# Calculated volumes per atom of crystals that contain mercury

PET-OMat-S calculations in UPET 0.3.1 gave the volumes per atom listed here for 14 crystals that contain mercury. No calculation is needed for the mean atomic mass: the formula gives it.

```
crystal	structure	mean atomic mass (u)	volume per atom (Å³)
K3Zn2HgSb3	R32	90	34.109
Hg2S	Pn-3m	144	38.766
CdHgSeS	P222_1	106	28.418
ZnCdHgSe3	Imm2	103	27.970
Na2HgO2	I4/mmm	56	16.121
HgPtPb4	I422	204	27.345
Cd3Hg2Se5	I-4m2	113	30.278
ZnCd2HgS4	Pc	77	24.712
Hg4SeS3	Amm2	122	27.917
AgHgAsS3	Cc	80	23.616
Zn2HgTe3	I-4m2	119	31.846
K8ZnHgAs2P2	Pm	56	37.096
GdAgHgPt	F-43m	165	21.381
Zn4HgS5	R3m	62	21.431
```

The volume per atom does not follow the mean atomic mass in any clear way here. At the extremes of volume per atom stand Hg2S with 38.766 Å³ and Na2HgO2 with 16.121 Å³.